### The mean nearest-neighbour distance, lattice parameter b and effective hole mass of crystals of space group Cmcm

For this comparison I took 7 crystals of space group Cmcm and calculated their mean nearest-neighbour distance, lattice parameter b and effective hole mass with r2SCAN+rVV10, using the unnamed plane-wave code. The mean atomic mass in the table follows from the formula alone, not from any calculation.

```json
[
  {"crystal": "Si", "mean nearest-neighbour distance (Å)": 2.34, "mean atomic mass (u)": 28, "b (Å)": 10.708, "hole mass (mₑ)": 0.295},
  {"crystal": "SrPtS2O", "mean nearest-neighbour distance (Å)": 2.38, "mean atomic mass (u)": 73, "b (Å)": 10.549, "hole mass (mₑ)": 1.970},
  {"crystal": "ZnS", "mean nearest-neighbour distance (Å)": 2.42, "mean atomic mass (u)": 49, "b (Å)": 12.194, "hole mass (mₑ)": 0.424},
  {"crystal": "YBiSeO2", "mean nearest-neighbour distance (Å)": 2.46, "mean atomic mass (u)": 82, "b (Å)": 11.989, "hole mass (mₑ)": 0.628},
  {"crystal": "NaY2CuS4", "mean nearest-neighbour distance (Å)": 2.55, "mean atomic mass (u)": 49, "b (Å)": 12.922, "hole mass (mₑ)": 0.735},
  {"crystal": "Y2TlCuS4", "mean nearest-neighbour distance (Å)": 2.57, "mean atomic mass (u)": 72, "b (Å)": 13.465, "hole mass (mₑ)": 0.748},
  {"crystal": "PbS", "mean nearest-neighbour distance (Å)": 2.68, "mean atomic mass (u)": 120, "b (Å)": 11.734, "hole mass (mₑ)": 0.226}
]
```

Here the lattice parameter b and the effective hole mass appear to go their own ways. The largest effective hole mass in the table belongs to SrPtS2O, at 1.970 mₑ, and the smallest to PbS, at 0.226 mₑ. These calculations do not show which of the crystals can be made in practice. Some of them exist only on paper.